The table below lists the Young's modulus, band gap and bulk modulus of 7 crystals of space group P-4m2, all calculated with PBE+D3(BJ) in GPAW.

| crystal | Young's modulus (GPa) | band gap (eV) | bulk modulus (GPa) |
|---|---|---|---|
| Ga2AsP | 114.4 | 1.0 | 77 |
| Al2SbAs | 86.4 | 0.7 | 63 |
| HgIBr | 13.2 | 0.9 | 15 |
| CdHgI2Br2 | 13.3 | 1.3 | 14 |
| CdIBr | 14.9 | 1.9 | 14 |
| CdHgI4 | 14.6 | 1.5 | 14 |
| MgHgI4 | 14.1 | 1.8 | 13 |

The band gap spans a range from 0.7 eV for Al2SbAs to 1.9 eV for CdIBr. The bulk modulus and the band gap broadly run against each other: where the bulk modulus is higher, the band gap is usually smaller.

A counterexample is provided by Ga2AsP and Al2SbAs. With a bulk modulus of 77 GPa, Ga2AsP lies above Al2SbAs at 63 GPa, but its band gap, at 1.0 eV, is larger than the 0.7 eV found for Al2SbAs. If we separate out the 3 crystals that contain cadmium, their mean band gap comes to 1.6 eV, while the rest average 1.1 eV.